**Calculated ionisation energy, band gap and electron affinity for films that contain mercury**

Calculated values of ionisation energy, band gap and electron affinity for 7 films that contain mercury follow. Method: LDA, program: SIESTA. Geometry relaxation was done separately, with PBEsol.

| crystal | crystal structure | film | ionisation energy (eV) | band gap (eV) | electron affinity (eV) |
|---|---|---|---|---|---|
| HgS(10-10) | P6_3mc | 7.2 Å | 5.0 | 0.202 | 4.8 |
| Hg3Te2Se(11-20) | P3m1 | 6.8 Å | 5.2 | 1.077 | 4.1 |
| Cd3HgTe4(010) | Cm | 11.5 Å | 5.4 | 1.302 | 4.1 |
| Hg4TeSeS2(010) | Cm | 8.6 Å | 5.4 | 0.937 | 4.5 |
| Mg2HgSi3N6(110) | – | 10 Å, Hg at the surface | 5.5 | 2.251 | 3.3 |
| Cd3Hg2Se5(100) | I-4m2 | 8.7 Å | 5.8 | 1.086 | 4.7 |
| ZnHgS2(11-20) | P3m1 | 5.9 Å | 6.0 | 2.096 | 3.9 |

The band gap ranges from 0.202 eV for HgS(10-10) to 2.251 eV for Mg2HgSi3N6(110). Crystals with a larger band gap mostly have a smaller electron affinity. Compare Cd3Hg2Se5(100) with Hg3Te2Se(11-20): band gap 1.086 eV and 1.077 eV, electron affinity 4.7 eV and 4.1 eV. Here the larger band gap comes with the larger electron affinity.